### Crystals of space group I4/mmm, with calculated mean nearest-neighbour distance, elastic constant C44, elastic constant C33 and elastic constant C11

Listed below are 15 crystals of space group I4/mmm with their mean nearest-neighbour distance, elastic constant C44, elastic constant C33 and elastic constant C11, as calculated with MACE-MPA-0 in MACE.

| crystal | mean nearest-neighbour distance (Å) | C44 (GPa) | C33 (GPa) | C11 (GPa) |
|---|---|---|---|---|
| ScCu2PS2 | 2.4167 | 5.0 | 159.12 | 111.98 |
| La2YO2 | 2.6973 | 8.8 | 70.37 | 73.87 |
| BaLaBi | 3.5442 | 13.3 | 53.39 | 41.33 |
| SnPb6Se7 | 3.0820 | 13.4 | 99.02 | 71.34 |
| CoAuSn | 2.6732 | 13.4 | 147.10 | 129.68 |
| Na5Ag3O4 | 2.2170 | 16.7 | 193.45 | 60.29 |
| Y2InPb5 | 3.4209 | 18.8 | 60.48 | 76.20 |
| Ba2PdPbO4 | 2.3197 | 21.3 | 86.21 | 172.03 |
| Y2InSn5 | 3.3176 | 26.2 | 74.25 | 91.89 |
| CsV2P2 | 2.6492 | 39.6 | 121.68 | 54.07 |
| HfV2Co2 | 2.4360 | 46.3 | 189.18 | 164.11 |
| V7Ni | 2.5431 | 47.6 | 275.25 | 259.82 |
| ZrTa2N3 | 2.2093 | 77.7 | 461.90 | 508.17 |
| Hf2MoSi6 | 2.6195 | 100.7 | 255.63 | 249.80 |
| NiIrRu2 | 2.6558 | 215.2 | 494.87 | 474.51 |

Of the crystals listed, BaLaBi had the largest mean nearest-neighbour distance, 3.5442 Å, and ZrTa2N3 had the smallest mean nearest-neighbour distance, 2.2093 Å. A higher elastic constant C33 mostly went together with a smaller mean nearest-neighbour distance. Not every crystal followed this tendency. NiIrRu2, with an elastic constant C33 of 494.87 GPa, had a higher elastic constant C33 than Ba2PdPbO4 (86.21 GPa), yet its mean nearest-neighbour distance of 2.6558 Å was larger than the 2.3197 Å of Ba2PdPbO4. The tendency did not hold for Hf2MoSi6 and ScCu2PS2 either. Of the two, Hf2MoSi6 had the higher elastic constant C33 (255.63 GPa, against 159.12 GPa for ScCu2PS2), and yet the mean nearest-neighbour distance of Hf2MoSi6, 2.6195 Å, was larger than the 2.4167 Å of ScCu2PS2.